Table of band gap and effective electron mass for crystals of three elements

Calculations with optB88-vdW, carried out in CP2K, gave the band gap and effective electron mass of 7 crystals of three elements shown in the table. Structural relaxation had been carried out beforehand with PBE, and those structures were used without change. The mean atomic mass in the table was obtained from the chemical formula and was not a result of the calculations.

| crystal | mean atomic mass (u) | band gap (eV) | electron mass (mₑ) |
|---|---|---|---|
| Zr3Hf3N8 (Imm2) | 65.80 | 0.775 | 0.28 |
| HfGe5N8 (I-4) | 46.69 | 1.158 | 0.21 |
| Zr3TiO8 (Amm2) | 37.46 | 2.694 | 2.37 |
| MgZn5O6 (P31m) | 37.27 | 1.119 | 0.18 |
| CaClF (P4/nmm) | 31.51 | 5.620 | 0.71 |
| Si4GeC5 (R3m) | 24.50 | 1.607 | 0.31 |
| Al4PN3 (Pm) | 22.62 | 0.624 | 0.25 |

The band gap ranged from 0.624 eV for Al4PN3 to 5.620 eV for CaClF. When the crystals were compared pairwise, the one with the larger effective electron mass usually also had the larger band gap.

The trend was broken by Zr3Hf3N8 and HfGe5N8: although the effective electron mass was larger for Zr3Hf3N8 (0.28 mₑ) than for HfGe5N8 (0.21 mₑ), the band gap of Zr3Hf3N8 was smaller, at 0.775 eV against 1.158 eV. Al4PN3 and MgZn5O6 also ran counter to the tendency, in that Al4PN3 had a larger effective electron mass than MgZn5O6 (0.25 mₑ and 0.18 mₑ, respectively) but a band gap that was smaller (0.624 eV compared with 1.119 eV). For the 3 crystals that contain nitrogen, the band gap averaged 0.852 eV. The other crystals averaged 2.760 eV.